### The density and lattice parameter a of crystals of space group I4/mcm that contain oxygen

This table collects 16 crystals of space group I4/mcm that contain oxygen together with their density and lattice parameter a. The values come from calculations with rigid-ion Morse, run in LAMMPS. You do not need a calculation for the mean atomic mass: it comes straight from the formula.

```
crystal  mean atomic mass (u)  density (g/cm³)  a (Å)
Ba3TiO5                    60             5.53   7.37
Ba3GeO5                    63             5.91   7.37
Ba3SiO5                    58             5.65   7.35
Ba3SnO5                    68             6.03   7.34
BaZrO3                     55             6.21   5.93
BaSnO3                     61             7.19   5.83
SrZrO3                     45             5.34   5.82
SrSnO3                     51             6.31   5.73
CaZrO3                     36             4.46   5.69
ZrZnO3                     41             5.27   5.64
MgZrO3                     33             4.23   5.63
ZnSnO3                     46             6.45   5.55
MgSnO3                     38             5.32   5.54
TiZnO3                     32             5.05   5.39
MgTiO3                     24             3.77   5.36
MgGeO3                     29             4.93   5.21
```

Look at the series Ba3SiO5 7.35 Å, Ba3GeO5 7.37 Å, Ba3SnO5 7.34 Å. Only one element is swapped, each time for the next one down its group, yet the lattice parameter a does not move in one direction throughout. Crystals with a larger lattice parameter a mostly have a higher mean atomic mass as well. The trend is not followed by CaZrO3 and ZnSnO3. The lattice parameter a of CaZrO3 is larger (5.69 Å, against 5.55 Å for ZnSnO3), while the mean atomic mass of CaZrO3, at 36 u, is lower than the 46 u of ZnSnO3. Averaged over the 6 crystals that contain barium, the lattice parameter a is 6.87 Å. Over all the others, it is 5.56 Å.